### Films with (010) faces, calculated band gap, electron affinity and ionisation energy

Below are calculated values of the band gap, electron affinity and ionisation energy for 8 films with (010) faces. The method throughout was HSE06@PBE, run in GPAW. Before these calculations, all structures were relaxed with PBEsol.

<table>
<tr><th>crystal</th><th>crystal structure</th><th>film</th><th>band gap (eV)</th><th>electron affinity (eV)</th><th>ionisation energy (eV)</th></tr>
<tr><td>MgZn2O3(010)</td><td>Imm2</td><td>4.8 Å</td><td>3.61</td><td>3.757</td><td>7.36</td></tr>
<tr><td>Li3AuS2(010)</td><td>Ibam</td><td>5.6 Å</td><td>3.11</td><td>1.679</td><td>4.78</td></tr>
<tr><td>ZnCd3HgTe5(010)</td><td>Cm</td><td>4.5 Å</td><td>2.57</td><td>3.122</td><td>5.69</td></tr>
<tr><td>Si4GeSn(010)</td><td>Imm2</td><td>4.0 Å, H-capped</td><td>2.29</td><td>2.869</td><td>5.16</td></tr>
<tr><td>ZnCd2Te3(010)</td><td>Imm2</td><td>6.7 Å</td><td>2.28</td><td>3.248</td><td>5.53</td></tr>
<tr><td>Bi2Se3(010)</td><td>Pnma</td><td>4.1 Å</td><td>1.73</td><td>4.280</td><td>6.01</td></tr>
<tr><td>TaNO(010)</td><td>P2_1/c</td><td>10.1 Å</td><td>1.69</td><td>2.243</td><td>3.93</td></tr>
<tr><td>SrCaSn(010)</td><td>Pnma</td><td>10.3 Å</td><td>0.55</td><td>2.522</td><td>3.08</td></tr>
</table>

The electron affinity is largest for Bi2Se3(010) (4.280 eV) and smallest for Li3AuS2(010) (1.679 eV). On the whole, crystals with a larger electron affinity also have a higher ionisation energy. The tendency is not without exceptions. It does not hold for SrCaSn(010) against Li3AuS2(010): electron affinity 2.522 eV against 1.679 eV, but ionisation energy 3.08 eV against 4.78 eV, so the ionisation energy of SrCaSn(010) is lower.